This table presents the minimum direct gap and density of 16 crystals that contain oxygen. The values were computed with r2SCAN+D4 using VASP 6.6.1. Mean atomic masses are fixed by the chemical formula and therefore require no calculation.

| crystal | minimum direct gap (eV) | mean atomic mass (u) | density (g/cm³) |
|---|---|---|---|
| NaHO (Cmcm) | 3.773 | 13 | 2.17 |
| P2O3 (Fd-3m) | 4.610 | 22 | 2.21 |
| AlNO4 (I-4) | 7.254 | 17 | 2.72 |
| K3NaTe2O6 (P-3) | 4.227 | 41 | 3.79 |
| SiO2 (I4_1/amd) | 8.053 | 20 | 3.92 |
| Rb2O (antifluorite) | 2.512 | 62 | 4.06 |
| MgZnO2 (P3m1) | 2.326 | 30 | 4.31 |
| BaO2 (I4/mmm) | 2.743 | 56 | 5.70 |
| BaO (rock salt) | 2.347 | 77 | 6.03 |
| InHO2 (Pmn2_1) | 2.601 | 37 | 6.16 |
| BaLiLaTeO6 (F-43m) | 4.037 | 51 | 6.65 |
| La2O3 (P-3m1) | 4.362 | 65 | 6.66 |
| AgBO2 (I-42d) | 2.070 | 38 | 6.82 |
| BaLaAgTeO6 (F-43m) | 0.787 | 61 | 6.98 |
| InAgO2 (R-3m) | 1.519 | 64 | 7.20 |
| Bi2SO2 (I4/mmm) | 1.977 | 96 | 9.16 |

The minimum direct gap ranges from 0.787 eV for BaLaAgTeO6 to 8.053 eV for SiO2. As a rule, those crystals whose minimum direct gap is larger have a density that is lower. An exception is La2O3 compared with Rb2O. Its minimum direct gap is larger: 4.362 eV versus 2.512 eV. Its density is higher: 6.66 g/cm³ versus 4.06 g/cm³.